The table lists band gaps for 8 crystals that contain oxygen, calculated with LDA in Quantum ESPRESSO. The calculations used structures previously relaxed with PBE. The mean atomic mass is not a calculated result. It follows from the chemical formula.

| crystal | structure | mean atomic mass (u) | band gap (eV) |
|---|---|---|---|
| GeSnO4 | P2_1/c | 42.6 | 0.6 |
| ScGaO3 | R3c | 32.5 | 3.5 |
| Al3GaO6 | Cm | 24.7 | 3.5 |
| ScZn2Al2InO8 | Pm | 33.7 | 2.3 |
| Ti2SnPbO6 | P4/mmm | 51.8 | 1.3 |
| NbPO5 | P4/nmm | 29.1 | 3.2 |
| TiO2 | Fd-3m | 26.6 | 3.2 |
| PbZrO3 | I4/m | 69.3 | 2.3 |

Where the band gap is larger, the mean atomic mass is mostly lower. An exception is ScGaO3: its band gap is larger than that of TiO2 (3.5 eV against 3.2 eV), but its mean atomic mass is higher (32.5 u against 26.6 u).